Using MACE with MACE-MPA-0, the Young's modulus and bulk modulus were calculated for 15 crystals of space group C2/m, and the results are gathered in the table.

```
crystal      Young's modulus (GPa)  bulk modulus (GPa)
YCu3Au2O6                       43               79.47
CuAu2Sn3                        52               73.22
KSn2BiO6                        74               76.40
Co3Bi2P2                        76               59.28
Mg2CuHg3O6                      80               90.65
Cr2GaAuO4                      107              104.75
Mg4ZnS5                        113               72.55
Ba2RuPbO6                      121               96.37
Sc3HfAl2Ga2                    132               83.29
AlGaCu2O4                      165              148.13
TiZn2SnO6                      169              123.44
Ta2As3P                        197              145.33
MgHf4Al6Au                     205              134.23
Y2Sc3N5                        346              189.62
NbW6                           366              346.40
```

At one end of the range sits NbW6, with a bulk modulus of 346.40 GPa. At the other end is Co3Bi2P2, with 59.28 GPa. Broadly, crystals with a higher bulk modulus also tend to have a higher Young's modulus. Still, there are departures from the trend, such as YCu3Au2O6 and Co3Bi2P2. Here YCu3Au2O6 has the higher bulk modulus, at 79.47 GPa against 59.28 GPa, while its Young's modulus is lower, at 43 GPa against 76 GPa.